Table: mean nearest-neighbour distance and bulk modulus of crystals of space group Cm that contain sulfur

This table holds the calculated mean nearest-neighbour distance and bulk modulus of 9 crystals of space group Cm that contain sulfur. The calculations were done in MACE at the MACE-MPA-0 level. Keep in mind that the mean atomic mass comes from the chemical formula, not from the calculations.

```
crystal          mean nearest-neighbour distance (Å)  mean atomic mass (u)  bulk modulus (GPa)
CoNiSiS4                                      2.2325                    39               70.56
Al3InS6                                       2.3123                    39               71.11
Cu4Hg2GePbSe2S6                               2.3726                    80               55.42
Zn4Hg4Se3S5                                   2.4409                    91               52.73
La4Te3SO4                                     2.4747                    86               72.97
Mg5HgSe5S                                     2.5750                    62               45.36
ZrSn3Se2S6                                    2.6125                    66               32.18
Cd2Bi2S4IBr                                   2.6693                    98               23.57
Bi2Sb2Te4SeS                                  2.9816                   128               14.74
```

The bulk modulus and the mean nearest-neighbour distance tend to move in opposite directions: where the bulk modulus is higher, the mean nearest-neighbour distance is usually smaller. This does not hold for La4Te3SO4 and CoNiSiS4. The bulk modulus of La4Te3SO4 is higher (72.97 GPa against 70.56 GPa), but its mean nearest-neighbour distance of 2.4747 Å is larger than the 2.2325 Å of CoNiSiS4.

The mean bulk modulus is 40.09 GPa for the 5 crystals that contain selenium and 59.55 GPa for all others. The bulk modulus is highest for La4Te3SO4 (72.97 GPa) and lowest for Bi2Sb2Te4SeS (14.74 GPa).

These calculations say nothing about whether every crystal here can be made, and some are known only on paper.